## Results for selenium-doped crystals: substitution energy and maximum gap near the Fermi level

Calculated values of substitution energy and maximum gap near the Fermi level are given below for 7 selenium-doped crystals. All were obtained with r2SCAN in VASP 6.6.1.

| crystal | crystal structure | defect | substitution energy (eV) | max. gap near the Fermi level (eV) |
|---|---|---|---|---|
| Cu2ZnSnS4 | I-4 | Se-doped, cell of 32 atoms | 3.7 | 0.3 |
| HgP4 | P2_1/c | Se-doped, cell of 30 atoms | 0.8 | 0.4 |
| V2O5 | Pmmn | Se-doped, cell of 28 atoms | 3.2 | 1.1 |
| TiO2 | Pnma | Se-doped, cell of 24 atoms | 5.0 | 1.7 |
| MgZn2Cd2S5 | R3m | Se-doped, cell of 40 atoms | 0.4 | 2.1 |
| ZnS | R3m | Se-doped, cell of 40 atoms | 0.4 | 2.7 |
| SrS | rock salt | Se-doped, cell of 54 atoms | 0.2 | 2.9 |

The maximum gap near the Fermi level is largest for Se-doped SrS, with 2.9 eV, and smallest for Se-doped Cu2ZnSnS4, with 0.3 eV. The maximum gap near the Fermi level and the substitution energy tend to move in opposite directions, a larger maximum gap near the Fermi level usually being accompanied by a lower substitution energy.

The tendency does not hold for Se-doped TiO2 compared with Se-doped HgP4. With maximum gap near the Fermi level values of 1.7 eV and 0.4 eV, their substitution energies are 5.0 eV and 0.8 eV, so the substitution energy of Se-doped TiO2 is higher. A mean maximum gap near the Fermi level of 2.0 eV is obtained for the 4 crystals that contain sulfur, compared with 1.1 eV for the rest.

Only neutral defects are considered. Atoms are taken to be exchanged with the pure elements.